## Values of outward shift of the neighbours and maximum shift of a host atom for a set of point defects in crystals that contain tin

Here we have 15 point defects in crystals that contain tin. For each one the table gives the outward shift of the neighbours and maximum shift of a host atom. These are calculated values, from PBEsol runs in GPAW.

| crystal | crystal structure | defect | mean outward shift of neighbours (Å) | max. shift of a host atom (Å) |
|---|---|---|---|---|
| SnSeS | – | Se-on-S antisite (site 2 of 3), sheet, cell of 27 atoms | 0.01 | 0.0 |
| AlCu2Sn | P-6m2 | Cu-on-Al antisite, cell of 32 atoms | 0.00 | 0.0 |
| Sn2SeS3 | Imm2 | S-on-Se antisite, cell of 24 atoms | −0.01 | 0.0 |
| Ta6GeSn | Pm-3 | Ta-on-Sn antisite, cell of 32 atoms | −0.03 | 0.0 |
| Si2Ge3Sn | I-4m2 | Sn-on-Ge antisite (next to 2 Si and 2 Sn), cell of 30 atoms | 0.13 | 0.1 |
| SnGeSiC | P3m1 | Ge-on-Sn antisite, cell of 36 atoms | −0.14 | 0.1 |
| Si5GeSn2 | Cmm2 | Si-on-Sn antisite, cell of 32 atoms | −0.17 | 0.2 |
| Si3GeSn2C4 | R3m | Sn-on-Si antisite (next to 3 C), cell of 30 atoms | 0.22 | 0.2 |
| GeSnC2 | – | C vacancy (next to 2 Ge and 1 Sn), sheet, cell of 31 atoms | −0.10 | 0.4 |
| GeSnSeS | R3m | Se vacancy, cell of 27 atoms | −0.02 | 0.4 |
| Ge7Sn | P3m1 | Ge vacancy (site 7 of 7), cell of 31 atoms | −0.40 | 0.5 |
| Si5Sn2C | Cmm2 | Si vacancy (site 2 of 3), cell of 31 atoms | −0.38 | 0.6 |
| Si4Sn | Cm | Sn vacancy (site 1 of 2), cell of 29 atoms | −0.62 | 0.8 |
| SiGe2Sn | Cm | Sn vacancy (site 2 of 3), cell of 35 atoms | −0.69 | 2.1 |
| SiGeSn | P3m1 | Ge vacancy (next to 3 Si and 1 Sn), cell of 23 atoms | −0.54 | 2.3 |

Now compare outward shift of the neighbours and maximum shift of a host atom. Crystals with a larger outward shift of the neighbours mostly have a smaller maximum shift of a host atom. This is a tendency, not a strict rule. The trend does not hold for every pair. Compare the Sn-on-Si antisite in Si3GeSn2C4 with the Ta-on-Sn antisite in Ta6GeSn. The outward shift of the neighbours of the Sn-on-Si antisite in Si3GeSn2C4 is 0.22 Å, that of the Ta-on-Sn antisite in Ta6GeSn is −0.03 Å. But the maximum shift of a host atom of the Sn-on-Si antisite in Si3GeSn2C4 is larger, at 0.2 Å against 0.0 Å. Another exception is the Sn-on-Ge antisite in Si2Ge3Sn compared with the S-on-Se antisite in Sn2SeS3. The outward shift of the neighbours of the Sn-on-Ge antisite in Si2Ge3Sn is larger (0.13 Å vs. −0.01 Å). Its maximum shift of a host atom, however, is larger (0.1 Å vs. 0.0 Å).